### Data set on crystals of space group P-4: band gap and density

The table below lists the band gap and density of 18 crystals of space group P-4, as calculated with PBEsol in VASP 6.6.1. The mean atomic mass listed for each crystal is fixed by its formula rather than computed.

| crystal | band gap (eV) | density (g/cm³) | mean atomic mass (u) |
|---|---|---|---|
| Si3GeO8 | 5.154 | 2.576 | 24 |
| Na6AsPS8 | 1.606 | 2.457 | 31 |
| Ti3SnO8 | 3.597 | 2.220 | 33 |
| TaNb2PO10 | 2.856 | 5.249 | 40 |
| TaNb2VO10 | 2.091 | 5.035 | 41 |
| MgZn8SnO10 | 0.701 | 5.523 | 41 |
| CuBSeS | 1.498 | 5.081 | 46 |
| AlCuSeS | 1.376 | 4.260 | 50 |
| AlGa3In4N8 | 0.576 | 6.368 | 50 |
| Sr3CaHf2Sn2O12 | 4.110 | 6.866 | 54 |
| Na6AsPSe8 | 0.588 | 3.795 | 55 |
| AlCuTeS | 1.087 | 4.680 | 63 |
| Ta3VS10 | 0.349 | 4.896 | 65 |
| ZrSnSe2S2 | 0.981 | 4.091 | 72 |
| Ge3SnSe8 | 1.329 | 4.829 | 81 |
| ZnSnSbAs | 0.000 | 5.646 | 95 |
| Ti3SnTe8 | 0.000 | 6.476 | 107 |
| Hf3SnSe8 | 1.246 | 5.777 | 107 |

When the crystals are compared in pairs, the one with the larger band gap usually has the lower mean atomic mass. This does not hold for Ge3SnSe8 compared with AlGa3In4N8. With a larger band gap, 1.329 eV versus 0.576 eV, Ge3SnSe8 nonetheless has a higher mean atomic mass, 81 u versus 50 u. Sr3CaHf2Sn2O12 and MgZn8SnO10 likewise depart from the tendency. The band gap of Sr3CaHf2Sn2O12 is larger (4.110 eV versus 0.701 eV), but its mean atomic mass of 54 u is higher than the 41 u obtained for MgZn8SnO10.